**Crystals that contain zinc: band gaps**

We calculated the band gaps for 14 crystals that contain zinc, using GLLB-SC in GPAW, and collected the results in the table that follows. The geometries used here come from an earlier relaxation with r2SCAN. Keep in mind that the mean atomic mass is fixed by the formula and isn't calculated.

```
crystal         structure  band gap (eV)  mean atomic mass (u)
Zn3HgTe2Se2          Pmm2          0.773                101.23
Zn3Cd3Te4SeS           Pm          0.816                 96.23
Zn3PbTe2Se2            Pm          1.094                102.06
MgZn3Cd4Te5Se3         Pm          1.384                 96.56
MgZnCdHgTe4          Aem2          1.387                114.14
Zn2CdO3            Cmc2_1          1.609                 48.53
Zn2TeS                 Cm          1.712                 72.60
ZnPbS2               P3m1          1.924                 84.17
Zn4Te3Se            I-42m          1.925                 90.41
ZnAl2SnN4              Pm          1.981                 36.76
Zn5HgS6              P3m1          2.032                 59.99
MgZn2HgS4              Pm          2.416                 60.49
ZnSnO3                R-3          3.441                 46.42
Ca5ZnO6             P-6m2          4.647                 30.15
```

On the whole, the higher the mean atomic mass, the smaller the band gap, as a rule rather than without fail. An exception is MgZnCdHgTe4: its mean atomic mass is higher than that of Zn3Cd3Te4SeS (114.14 u against 96.23 u), yet its band gap is larger (1.387 eV against 0.816 eV). If you split the table, the 3 crystals that contain oxygen come to a mean band gap of 3.232 eV, and the rest to 1.586 eV. If you run down the column, Ca5ZnO6 has the largest band gap at 4.647 eV, and Zn3HgTe2Se2 has the smallest at 0.773 eV.